### Densities of states near the Fermi level of crystals that contain lanthanum: calculated values

The following table holds the densities of states near the Fermi level of 8 crystals that contain lanthanum. The values come from calculations in Quantum ESPRESSO 7.5 with r2SCAN. Before these calculations, all structures had been relaxed with PBEsol. The column of mean atomic mass is derived from the formula alone.

| crystal | DOS within 0.2 eV of the Fermi level (states/eV per atom) | mean atomic mass (u) |
|---|---|---|
| LaNiPO (P4/nmm) | 0.339 | 61.1 |
| LaRu3Si2 (P6/mmm) | 0.815 | 83.0 |
| La2CoPdSi4 (Amm2) | 0.316 | 69.4 |
| LaPd2 (P6/mmm) | 0.535 | 117.2 |
| LaAg3Si2 (P6/mmm) | 0.385 | 86.4 |
| LaMnSi (P4/nmm) | 0.828 | 74.0 |
| LaB6 (Pm-3m) | 0.114 | 29.1 |
| La3Ag (P6_3/mmc) | 1.091 | 131.2 |

The density of states near the Fermi level ranges from 0.114 states/eV per atom for LaB6 to 1.091 states/eV per atom for La3Ag. Crystals with a higher density of states near the Fermi level tend to have a higher mean atomic mass. The tendency does not hold for LaMnSi compared with LaPd2. Although the density of states near the Fermi level of LaMnSi is higher, at 0.828 states/eV per atom against 0.535 states/eV per atom, its mean atomic mass of 74.0 u is lower than the 117.2 u of LaPd2.